Density, band gap, formation energy and volume per atom of crystals of space group I-43d

Each row of the table is one of 9 crystals of space group I-43d. The columns give the density, band gap, formation energy and volume per atom. These are results of PBEsol calculations in GPAW 26.7.0.

| crystal | density (g/cm³) | band gap (eV) | formation energy (eV/atom) | volume per atom (Å³) |
|---|---|---|---|---|
| Si3Bi4O12 | 6.8 | 3.95 | -2.04 | 14.3 |
| Si3Sb4O12 | 4.7 | 3.94 | -2.03 | 14.2 |
| Si3N4 | 3.4 | 3.94 | -1.09 | 9.7 |
| In4Si3O12 | 5.2 | 1.36 | -2.01 | 12.3 |
| Sn3N4 | 6.7 | 0.31 | 0.21 | 14.6 |
| Ba4Bi3 | 6.7 | 0.00 | -0.95 | 41.6 |
| Ba4Sb3 | 5.5 | 0.00 | -1.04 | 39.6 |
| Hf3P4 | 9.4 | 0.00 | -1.10 | 16.7 |
| Hf3As4 | 10.7 | 0.00 | -0.85 | 18.6 |

As a rule, a larger band gap goes with a lower formation energy in this table. The tendency does not hold for Sn3N4 and Ba4Sb3. The band gap of Sn3N4 is 0.31 eV, that of Ba4Sb3 is 0.00 eV. The formation energy of Sn3N4 is 0.21 eV/atom, that of Ba4Sb3 is -1.04 eV/atom, so it is higher for Sn3N4. The band gap of Si3Bi4O12 is 3.95 eV, close to the 3.94 eV of Si3N4. Yet the formation energy of Si3Bi4O12 is -2.04 eV/atom, while that of Si3N4 is -1.09 eV/atom. The mean formation energy is -2.03 eV/atom for the 3 crystals that contain oxygen. It is -0.80 eV/atom for the others.

PBEsol usually gives band gaps that are smaller than measured values.